For 11 crystals that contain nickel, the maximum atomic spin moment and Fermi velocity were computed at the r2SCAN+rVV10 level in VASP 6.6.1 and are listed here. We did not relax the structures again. They had been relaxed earlier with PBEsol.

```
crystal,structure,max. spin moment of an atom (μB),mean Fermi velocity (×10⁵ m/s)
NiCuPt,half-Heusler,0.803,2.259
FeCoNi,P3m1,2.765,3.002
AlCoNiCu,P4mm,1.856,3.196
Ni2Pt,Immm,0.837,3.305
CoNiPt2,Cm,2.085,3.353
FeNi2Pt,R-3m,2.989,3.521
Co2NiPt,Cmmm,2.004,4.091
MnNi3,Cu3Au type,3.554,4.209
MnFeNiPt,P4mm,3.741,4.867
Fe2NiPt,Cmmm,3.022,4.907
MnNi2Sn,Heusler,3.833,5.739
```

- Of the crystals in the table, MnNi2Sn had the highest Fermi velocity (5.739 ×10⁵ m/s) and NiCuPt the lowest Fermi velocity (2.259 ×10⁵ m/s).
- There was a general trend in the table for the maximum atomic spin moment to be larger when the Fermi velocity was higher.
- Ni2Pt and FeCoNi went against the tendency. The Fermi velocity was higher for Ni2Pt (3.305 ×10⁵ m/s) than for FeCoNi (3.002 ×10⁵ m/s), while the maximum atomic spin moment of Ni2Pt (0.837 μB) was smaller than that of FeCoNi (2.765 μB).
- Ni2Pt and CoNiPt2 had nearly the same Fermi velocity (3.305 ×10⁵ m/s and 3.353 ×10⁵ m/s) but clearly different maximum atomic spin moments (0.837 μB and 2.085 μB).